## Crystals that contain germanium: computed density, mean nearest-neighbour distance and minimum direct gap

The table summarizes the density, mean nearest-neighbour distance and minimum direct gap computed for 15 crystals that contain germanium, using the r2SCAN+rVV10 method as implemented in the unnamed plane-wave code. The values of the mean atomic mass are derived from the composition alone and are not results of the calculations.

```
crystal,density (g/cm³),mean nearest-neighbour distance (Å),minimum direct gap (eV),mean atomic mass (u)
HfGeO4 (I4_1/a),8.5,1.83,5.2,52.52
Ba2GeSnF8 (P4mm),5.3,2.27,3.9,51.50
Cd2SiGeO6 (R3),6.5,1.89,2.9,42.15
ZnGeO3 (Pnma),6.7,1.91,2.8,37.20
Zn4SiGeSn2O12 (R3),6.6,1.89,2.5,39.58
Si5Ge (P3m1),2.9,2.36,1.8,35.51
TiGeO4 (Cmmm),5.2,1.90,1.7,30.75
Cs2Ge2O3 (R-3m),4.7,2.23,1.4,65.58
GeSnSe2 (Pmc2_1),5.7,2.60,1.2,87.32
InGeBi3Te7 (P3m1),7.2,3.02,0.9,142.30
GeTe (R3m),6.1,2.81,0.7,100.11
Ge4SnTe4Se (R3m),6.1,2.81,0.7,99.86
SiGe2Pb3C6 (P31m),8.2,2.00,0.6,72.25
In2Ge2O5 (P-3m1),6.3,2.24,0.6,50.54
InGeSbS4 (R3m),4.6,2.59,0.3,62.49
```

With 3.02 Å, the mean nearest-neighbour distance of InGeBi3Te7 is the largest in the set. The smallest mean nearest-neighbour distance, 1.83 Å, is calculated for HfGeO4. A larger mean nearest-neighbour distance is generally accompanied by a higher mean atomic mass, although the trend is not strict. This tendency is not followed by Si5Ge and HfGeO4. Although the mean nearest-neighbour distance of Si5Ge is larger (2.36 Å against 1.83 Å), its mean atomic mass of 35.51 u is lower than the 52.52 u of HfGeO4.